Below are calculated values of band gap, electron affinity and ionisation energy for 11 films that contain tellurium. The calculations used WC in SIESTA 5.4.2. Structures were relaxed beforehand with PBE.

| crystal | crystal structure | film | band gap (eV) | electron affinity (eV) | ionisation energy (eV) |
|---|---|---|---|---|---|
| MgZnCdTe3(11-20) | P3m1 | 6.8 Å | 2.0 | 3.501 | 5.47 |
| MgCd2Te2Se(11-20) | P3m1 | 6.8 Å | 1.9 | 3.632 | 5.52 |
| Cd3Hg2Te4Se(100) | I-4m2 | 7.0 Å | 1.2 | 3.901 | 5.09 |
| HgTe(10-10) | P3_221 | 9.6 Å | 0.9 | 3.737 | 4.62 |
| K2SiPbTe4(010) | C2/m | 4.2 Å | 1.7 | 2.847 | 4.59 |
| HfReTe2S2(110) | Imm2 | 5.3 Å | 0.5 | 4.582 | 5.04 |
| ZnCdTe2(11-20) | P3m1 | 11.3 Å | 1.6 | 3.746 | 5.36 |
| MgCd4TeS4(100) | I-4m2 | 6.4 Å | 1.2 | 3.807 | 5.06 |
| Ge2SnTe2S(010) | Cm | 8.4 Å | 0.8 | 3.934 | 4.74 |
| AgSnTeSe(11-20) | R3m | 8.4 Å | 0.2 | 4.854 | 5.08 |
| Zn5Te3Se2(11-20) | R3m | 4.3 Å | 2.7 | 2.862 | 5.60 |

Of all entries, AgSnTeSe(11-20) shows the largest electron affinity (4.854 eV). The smallest electron affinity belongs to K2SiPbTe4(010) (2.847 eV). The electron affinity tends to fall as the band gap rises. Some crystals do not follow this. MgZnCdTe3(11-20) and K2SiPbTe4(010) do not fit the tendency. The band gap is 2.0 eV for MgZnCdTe3(11-20) and 1.7 eV for K2SiPbTe4(010). The electron affinity is 3.501 eV for MgZnCdTe3(11-20) and 2.847 eV for K2SiPbTe4(010), so the electron affinity of MgZnCdTe3(11-20) is larger. The 3 crystals that contain zinc have a mean electron affinity of 3.370 eV. The others have a mean of 3.912 eV.